## Computed formation energies of selected crystals that contain tellurium

For 12 crystals that contain tellurium, the formation energies were calculated with PBE using VASP, and the results are collected in the table below. The mean atomic mass is not a result of the calculations. It follows directly from the chemical formula.

<table>
<tr><th>crystal</th><th>structure</th><th>formation energy (eV/atom)</th><th>mean atomic mass (u)</th></tr>
<tr><td>Zr3TiTe2O6</td><td>Pm</td><td>-2.5252</td><td>56.06</td></tr>
<tr><td>Al2TeO6</td><td>P4_2/mnm</td><td>-2.1532</td><td>30.84</td></tr>
<tr><td>Ba3Zn3AsPTeO14</td><td>P3</td><td>-2.0405</td><td>46.33</td></tr>
<tr><td>Mg2TeS</td><td>P-6m2</td><td>-1.0165</td><td>52.07</td></tr>
<tr><td>Mg5MnTe4Se2</td><td>Cm</td><td>-0.8645</td><td>70.40</td></tr>
<tr><td>Cd6Te2SeS3</td><td>P3m1</td><td>-0.5370</td><td>92.07</td></tr>
<tr><td>GaInTeSe</td><td>Ima2</td><td>-0.3879</td><td>97.78</td></tr>
<tr><td>GaTlTe2</td><td>I4/mcm</td><td>-0.3670</td><td>132.33</td></tr>
<tr><td>ZnPbTe2</td><td>R3m</td><td>-0.3062</td><td>131.94</td></tr>
<tr><td>GeSn4Te2S3</td><td>R3m</td><td>-0.2773</td><td>89.88</td></tr>
<tr><td>SnPbTe3</td><td>R3m</td><td>-0.1897</td><td>141.74</td></tr>
<tr><td>Sb2Te2S</td><td>P2_1/m</td><td>-0.1325</td><td>106.16</td></tr>
</table>

As the mean atomic mass becomes higher, the formation energy mostly becomes higher too, with some exceptions. The trend does not hold everywhere. Compare Zr3TiTe2O6 and Ba3Zn3AsPTeO14, with a mean atomic mass of 56.06 u and 46.33 u respectively. Although Zr3TiTe2O6 has the higher mean atomic mass, its formation energy of -2.5252 eV/atom is lower than the -2.0405 eV/atom found for Ba3Zn3AsPTeO14. GaInTeSe and GeSn4Te2S3 also go against the trend. The mean atomic mass of GaInTeSe is higher than that of GeSn4Te2S3 (97.78 u and 89.88 u respectively), but the formation energy of GaInTeSe, at -0.3879 eV/atom, is lower than the -0.2773 eV/atom found for GeSn4Te2S3.